The following table presents calculated values of the minimum direct gap and effective electron mass for 10 crystals that contain mercury. The calculations were performed in VASP with mBJ. The calculations were performed on crystal structures that had first been relaxed with PBE. The column for the mean atomic mass is derived from the formula of each crystal rather than from the calculations.

```
crystal,structure,minimum direct gap (eV),electron mass (mₑ),mean atomic mass (u)
Sr2HgP2,Ibam,1.1,0.9,87.56
RbHg2BO3F2,R32,3.7,0.8,64.83
AgHgAsS3,Cc,1.9,0.6,79.93
Ba2HgB2O6,R-3m,3.2,0.5,53.90
Zn5HgS6,P3m1,2.1,0.3,59.99
Mg2HgO3,Immm,2.4,0.3,49.53
Mg2HgAsP,P3m1,0.4,0.2,71.02
HgPbSe2,P3m1,1.2,0.2,141.43
ZnCdHgSe3,P3m1,1.1,0.1,102.55
CdHg4Se4S,Imm2,0.4,0.1,126.27
```

On the whole, the mean atomic mass is lower where the minimum direct gap is larger. HgPbSe2 departs from this tendency: its minimum direct gap is larger than that of Mg2HgAsP (1.2 eV against 0.4 eV), yet its mean atomic mass is higher (141.43 u against 71.02 u).